# Calculated work function and mean nearest-neighbour distance of films that contain tin

The table below lists the work function and mean nearest-neighbour distance of 11 films that contain tin, calculated with PBEsol in the unnamed plane-wave code.

| crystal | crystal structure | film | work function (eV) | mean nearest-neighbour distance (Å) |
|---|---|---|---|---|
| CaGaSn(10-10) | – | 8 Å, Sn at the surface | 4.580 | 2.85 |
| In5Sn(10-10) | R32 | 9.9 Å | 3.993 | 3.13 |
| CoSn2(101) | – | 8 Å, Sn at the surface | 4.369 | 2.58 |
| Mg3Sn(0001) | – | 10 Å, Mg at the surface | 3.687 | 3.10 |
| TiCu3Sn2(10-10) | – | 11 Å, Ti at the surface | 4.814 | 2.51 |
| Mn3Sn(0001) | P6_3/mmc | 4.2 Å | 4.531 | 2.52 |
| CuAuSnSb(10-10) | – | 7 Å, Sb at the surface | 4.943 | 2.61 |
| AuSn2(001) | Pbca | 17.7 Å | 4.325 | 2.72 |
| TaSn2(101) | I4/mcm | 10.8 Å | 4.359 | 2.80 |
| SnSb(100) | I-4m2 | 8.9 Å | 4.355 | 2.99 |
| GeSn(100) | C2/m | 5.4 Å | 4.168 | 2.77 |

Crystals with a larger work function generally have a smaller mean nearest-neighbour distance. The tendency does not hold for CaGaSn(10-10) and AuSn2(001): CaGaSn(10-10) has the larger work function of the two, 4.580 eV against 4.325 eV, but its mean nearest-neighbour distance, 2.85 Å, is larger than that of AuSn2(001), 2.72 Å. At 4.943 eV, CuAuSnSb(10-10) has the largest work function in the table, and Mg3Sn(0001), at 3.687 eV, has the smallest.